Calculations with r2SCAN in VASP provide the band gap and density of the 9 crystals of space group I-4 gathered in the table below. The column of mean atomic masses is derived from the formulae and does not depend on the calculations.

| crystal | mean atomic mass (u) | band gap (eV) | density (g/cm³) |
|---|---|---|---|
| Cd2SiSnP4 | 61.94 | 1.591 | 4.41 |
| GaIn4P5 | 68.39 | 1.239 | 4.63 |
| GaInAg2S4 | 66.07 | 1.151 | 4.77 |
| InCuGeSe4 | 80.98 | 1.048 | 5.22 |
| CdCu2SiTe4 | 97.25 | 0.690 | 5.74 |
| SiSnPb2P4 | 85.64 | 0.240 | 5.68 |
| Hg2GeSnAs4 | 111.53 | 0.000 | 6.86 |
| CuAgHgGeSe4 | 95.06 | 0.000 | 6.36 |
| BeCdSnPbAs4 | 93.38 | 0.000 | 6.02 |

- The band gap broadly moves against the density, so that crystals whose density is higher tend to have a band gap that is smaller.
- The tendency does not hold everywhere. Compared with SiSnPb2P4, CdCu2SiTe4 has the higher density (5.74 g/cm³ against 5.68 g/cm³) but a band gap that is larger, 0.690 eV against 0.240 eV.
- The densities range from 4.41 g/cm³ for Cd2SiSnP4 up to 6.86 g/cm³ for Hg2GeSnAs4.
- Grouping the crystals shows a mean density of 4.87 g/cm³ for the 3 that contain indium, set against 5.84 g/cm³ for all the others.